The following table holds the volume per atom and elastic constant C33 of 16 crystals of space group P-3m1 that contain tellurium. All values come from calculations with PET-OMat-S in UPET 0.3.1.

```
crystal     volume per atom (Å³)  C33 (GPa)
HgPb2Te3                   33.24         51
NaLiIn2Te2                 29.73         60
ZnPb2Te2Se                 29.58         67
HfPdTe4                    28.98         20
Hg2SnTe2Se                 28.70         57
ZrPdTe4                    28.55         28
NaLiHg2Te2                 28.11         19
TiPdTe4                    27.02         31
CrAgTe2                    24.06         67
CrAuTe2                    23.70         83
LiCrTe2                    23.32         92
Mg3TeSe2                   22.78        102
NiPtTe2                    20.36        165
Fe2TeSe                    17.66        115
Ni2TeSe                    16.96        139
MoTe2O9                    13.89        263
```

- MoTe2O9 has the highest elastic constant C33 in the table (263 GPa), and NaLiHg2Te2 has the lowest elastic constant C33 (19 GPa).
- The table shows a tendency for the elastic constant C33 to decrease as the volume per atom increases.
- NaLiIn2Te2 departs from this tendency. Its volume per atom is larger than that of NaLiHg2Te2 (29.73 Å³ against 28.11 Å³), but its elastic constant C33 is higher (60 GPa against 19 GPa).
- Going down the group in the series TiPdTe4 31 GPa, ZrPdTe4 28 GPa, HfPdTe4 20 GPa, we see the elastic constant C33 decrease step by step.

Whether each crystal can be made lies outside what these calculations show, and some exist only on paper.